**Densities of states near the Fermi level across crystals of two elements**

The rows hold 7 crystals of two elements. Their densities of states near the Fermi level are calculated values, obtained with LDA (VWN) in FLEUR. The geometries come from an earlier relaxation with r2SCAN+rVV10. The mean atomic mass was not computed. It is read off the chemical formula.

| crystal | structure | mean atomic mass (u) | DOS within 0.2 eV of the Fermi level (states/eV per atom) |
|---|---|---|---|
| NiSe2 | P6_3/mmc | 72 | 0.57 |
| PtTe2 | CdI2 type | 150 | 0.43 |
| MoS2 | P6_3mc | 53 | 0.41 |
| Sn3Te4 | R-3m | 124 | 0.24 |
| PtSe2 | CdI2 type | 118 | 0.22 |
| SnS | NiAs type | 75 | 0.18 |
| SnO | P4/nmm | 67 | 0.05 |

In this table the density of states near the Fermi level neither rises nor falls with the mean atomic mass in any clear way. Split the table. The 3 crystals that contain tin average 0.16 states/eV per atom in density of states near the Fermi level, the remaining ones 0.41 states/eV per atom.